We report the gap between filled and empty levels and maximum atomic spin moment of 13 point defects in crystals that contain oxygen. Every value results from a calculation with r2SCAN+rVV10 in VASP. Before computing these values, we optimize the structures with PBE.

<table>
<tr><th>crystal</th><th>crystal structure</th><th>defect</th><th>gap between filled and empty levels (eV)</th><th>max. spin moment of an atom (μB)</th></tr>
<tr><td>Ta2O5</td><td>Cmmm</td><td>20% N</td><td>0.0</td><td>0.51</td></tr>
<tr><td>HfO2</td><td>P2_1/c</td><td>25% Nb</td><td>0.5</td><td>0.82</td></tr>
<tr><td>Ba2MgWO6</td><td>Fm-3m</td><td>Ba vacancy, cell of 29 atoms</td><td>0.0</td><td>0.21</td></tr>
<tr><td>NbSi2BiO8</td><td>I-4m2</td><td>V-doped, cell of 36 atoms</td><td>0.1</td><td>0.43</td></tr>
<tr><td>TaNbO5</td><td>C2/m</td><td>Ta vacancy, cell of 27 atoms</td><td>0.1</td><td>0.71</td></tr>
<tr><td>ZrHfTi2O8</td><td>Imm2</td><td>Nb-doped, cell of 36 atoms</td><td>0.0</td><td>0.26</td></tr>
<tr><td>Ba2ZrSnO6</td><td>Fm-3m</td><td>N-doped, cell of 40 atoms</td><td>0.0</td><td>0.54</td></tr>
<tr><td>ZrHfO4</td><td>P-4m2</td><td>Zr vacancy, cell of 23 atoms</td><td>0.8</td><td>0.66</td></tr>
<tr><td>ScFeO3</td><td>R3c</td><td>Fe-on-Sc antisite, cell of 40 atoms</td><td>1.7</td><td>4.04</td></tr>
<tr><td>Al3GaO6</td><td>R-3</td><td>Ga vacancy, cell of 39 atoms</td><td>0.0</td><td>0.31</td></tr>
<tr><td>Hf2TiVO8</td><td>P2/m</td><td>V-on-Hf antisite, cell of 24 atoms</td><td>0.6</td><td>1.05</td></tr>
<tr><td>Li8HfO6</td><td>R-3</td><td>8.33% N</td><td>1.3</td><td>0.55</td></tr>
<tr><td>MgSn2PbO6</td><td>R3</td><td>N-doped, cell of 30 atoms</td><td>0.5</td><td>0.30</td></tr>
</table>

A larger maximum atomic spin moment mostly goes with a larger gap between filled and empty levels in this set. The trend does not hold for N-doped Ba2ZrSnO6 and N-doped MgSn2PbO6. Although the maximum atomic spin moment of N-doped Ba2ZrSnO6 is larger (0.54 μB against 0.30 μB), its gap between filled and empty levels is smaller (0.0 eV against 0.5 eV).